Calculated density and volume per atom for crystals of two elements

Below are calculated density and volume per atom for 13 crystals of two elements. Method: PET-OMat-S, program: UPET. Mean atomic mass is listed for reference. It follows from the formula.

| crystal | structure | density (g/cm³) | volume per atom (Å³) | mean atomic mass (u) |
|---|---|---|---|---|
| InTe | CsCl type | 7.0 | 28.9 | 121.21 |
| Hf3P2 | Pnma | 11.0 | 18.0 | 119.48 |
| Pd7W | Fm-3m | 12.7 | 15.2 | 116.10 |
| WN | P6_3mc | 16.1 | 10.2 | 98.92 |
| ScAg4 | I4/m | 8.7 | 18.2 | 95.29 |
| TiSn | P-3m1 | 5.6 | 24.5 | 83.29 |
| CdCu2 | I4/mmm | 9.0 | 14.8 | 79.83 |
| CoAs2 | P2_1/c | 7.4 | 15.7 | 69.59 |
| SiGe7 | Cm | 4.8 | 23.4 | 67.06 |
| ZrP | P6_3/mmc | 5.4 | 18.7 | 61.10 |
| LiAg | P3m1 | 5.5 | 17.4 | 57.41 |
| Si4Sn | R3m | 3.3 | 23.2 | 46.21 |
| Al3Ga | P2_1/m | 3.7 | 16.9 | 37.67 |

The density runs from 3.3 g/cm³ for Si4Sn up to 16.1 g/cm³ for WN. Mean atomic mass and density tend to move together here. The crystals with a higher mean atomic mass mostly show a higher density. This does not hold for InTe and WN, though: the mean atomic mass of InTe is higher (121.21 u compared with 98.92 u), yet its density is lower than that of WN (7.0 g/cm³ compared with 16.1 g/cm³). Density is mean atomic mass over volume per atom. For InTe the atoms are heavier than for WN, but the volume per atom is larger too, 28.9 Å³ against 10.2 Å³, and by enough to make InTe the less dense of the two.